Point defects in crystals that contain sulfur: change in volume per atom and distance to the site's neighbours

Calculated with SevenNet-l3i5+D3(BJ) in SevenNet 0.13.0: change in volume per atom and distance to the site's neighbours for 14 point defects in crystals that contain sulfur.

```json
[
  {"crystal": "Sn3Se4S2", "crystal structure": "P-3m1", "defect": "25% P", "change in volume (%)": -1.7, "mean distance to neighbours (Å)": 2.501},
  {"crystal": "WMoTe2S2", "crystal structure": "P3m1", "defect": "25% P", "change in volume (%)": -1.0, "mean distance to neighbours (Å)": 2.443},
  {"crystal": "In2SeS", "crystal structure": "P-6m2", "defect": "6.25% Si, +0.8% biaxial strain in the (0001) plane", "change in volume (%)": -0.6, "mean distance to neighbours (Å)": 2.434},
  {"crystal": "WMo3Se4S4", "crystal structure": "R3m", "defect": "P-doped, cell of 24 atoms", "change in volume (%)": -0.5, "mean distance to neighbours (Å)": 2.405},
  {"crystal": "PtS2", "crystal structure": "CdI2 type", "defect": "11.1% V", "change in volume (%)": -0.3, "mean distance to neighbours (Å)": 2.363},
  {"crystal": "Ti2Sn3Se5S5", "crystal structure": "P3m1", "defect": "16.7% Sb", "change in volume (%)": -0.2, "mean distance to neighbours (Å)": 2.735},
  {"crystal": "Pd3P2S8", "crystal structure": "P-3m1", "defect": "Si-doped, cell of 26 atoms", "change in volume (%)": -0.1, "mean distance to neighbours (Å)": 2.138},
  {"crystal": "ZrHf2S6", "crystal structure": "P-3m1", "defect": "As-doped, cell of 36 atoms", "change in volume (%)": 0.0, "mean distance to neighbours (Å)": 2.665},
  {"crystal": "Mo4TeS7", "crystal structure": "Pm", "defect": "25% Re", "change in volume (%)": 0.4, "mean distance to neighbours (Å)": 2.485},
  {"crystal": "ZnS", "crystal structure": "P6_3mc", "defect": "Re-doped, cell of 32 atoms", "change in volume (%)": 0.5, "mean distance to neighbours (Å)": 2.307},
  {"crystal": "Ga3InSe3S", "crystal structure": "P3m1", "defect": "3.7% Cd", "change in volume (%)": 0.9, "mean distance to neighbours (Å)": 2.628},
  {"crystal": "Zn2TeS", "crystal structure": "R3m", "defect": "7.14% Ga", "change in volume (%)": 1.0, "mean distance to neighbours (Å)": 2.491},
  {"crystal": "Al4TeSeS2", "crystal structure": "P3m1", "defect": "P-doped, cell of 32 atoms", "change in volume (%)": 1.1, "mean distance to neighbours (Å)": 2.312},
  {"crystal": "ZrHfSe2S2", "crystal structure": "P-3m1", "defect": "Bi-doped, cell of 24 atoms", "change in volume (%)": 2.2, "mean distance to neighbours (Å)": 2.716}
]
```

In this set, distance to the site's neighbours does not follow change in volume per atom in any clear way. Ti2Sn3Se5S5 with 16.7% Sb has the largest distance to the site's neighbours at 2.735 Å. Si-doped Pd3P2S8 has the smallest distance to the site's neighbours at 2.138 Å.